**Overview of the calculated defect formation energy and maximum shift of a host atom of point defects in crystals that contain phosphorus**

The table reports defect formation energy and maximum shift of a host atom for 15 point defects in crystals that contain phosphorus. These values were not measured but calculated, with MACE-MPA-0 in MACE.

```
crystal,crystal structure,defect,defect formation energy (eV),max. shift of a host atom (Å)
Al2AsP,P3m1,"As interstitial, cell of 37 atoms",2.56,1.118
Al3GaP4,P-43m,"Ga vacancy, cell of 31 atoms",3.07,0.121
Ca3P2O8,R-3m,"Ca vacancy (10-fold site), cell of 51 atoms",7.67,0.529
TiOsP,P-62m,"P vacancy (next to 6 Os and 3 Ti), cell of 26 atoms",2.28,0.202
TaP2,I4/mmm,"B interstitial, cell of 28 atoms",2.54,0.240
B3SbAsP,P3m1,"H interstitial, cell of 25 atoms",0.73,0.172
InP,zinc blende,"P-on-In antisite, cell of 32 atoms",2.12,0.261
GaIn2B3P3N3,P31m,"B interstitial, cell of 37 atoms",1.29,0.718
Al3AsP2,P3m1,"P-on-Al antisite (next to 4 P), cell of 24 atoms",2.75,0.091
GaInP2,P-4m2,"Ga vacancy, cell of 31 atoms",2.68,0.108
Al3As2P,Cc,"Al vacancy (site 2 of 3), cell of 35 atoms",3.62,0.323
GaInSbP,P3m1,"O interstitial, cell of 37 atoms",-2.58,0.442
Ir2P,antifluorite,"P interstitial, cell of 25 atoms",2.82,0.130
MoP,P6_3/mmc,"Mo vacancy (site 1 of 2), cell of 31 atoms",2.39,0.067
BP,I-4m2,"P-on-B antisite, +1.5% biaxial strain in the (001) plane, cell of 32 atoms",2.71,0.184
```

Values of the maximum shift of a host atom range from 0.067 Å for the Mo vacancy in MoP to 1.118 Å for the As interstitial in Al2AsP. A clear correlation between maximum shift of a host atom and defect formation energy is not found in the present data.

The defects are treated as neutral, and their energies refer to atoms exchanged with the pure elements.